The table below gives mean nearest-neighbour distance, maximum zone-centre phonon frequency without LO shift and shear modulus for 13 crystals of space group P2_1, calculated with PET-OMat-S using UPET.

| crystal | mean nearest-neighbour distance (Å) | max. phonon at Γ, no LO shift (cm⁻¹) | shear modulus (GPa) |
|---|---|---|---|
| CrWO6 | 1.754 | 1022.25 | 52 |
| WTeO6 | 1.921 | 972.26 | 105 |
| WSeO6 | 1.752 | 936.90 | 42 |
| Ni2TeCS2 | 2.021 | 769.15 | 31 |
| HfMoO4 | 2.083 | 733.78 | 97 |
| NiMoSi2 | 2.385 | 423.24 | 72 |
| CoIrSi2 | 2.371 | 412.38 | 80 |
| Na5AlSe2S2 | 2.562 | 410.45 | 7 |
| Al2NiPt | 2.476 | 374.79 | 78 |
| MgAlPt2 | 2.595 | 340.81 | 47 |
| LiAgSe | 2.671 | 320.72 | 8 |
| CoReGe2 | 2.419 | 292.78 | 73 |
| PdWGe2 | 2.574 | 253.79 | 60 |

Of the crystals listed, LiAgSe has the largest mean nearest-neighbour distance (2.671 Å) and WSeO6 the smallest (1.752 Å). As a rule, the mean nearest-neighbour distance is smaller where the maximum zone-centre phonon frequency without LO shift is higher. This is a tendency, not a strict law. Na5AlSe2S2 and CoReGe2 go against this tendency. Na5AlSe2S2 has the higher maximum zone-centre phonon frequency without LO shift of the two (410.45 cm⁻¹ against 292.78 cm⁻¹), yet its mean nearest-neighbour distance (2.562 Å) is larger than that of CoReGe2 (2.419 Å).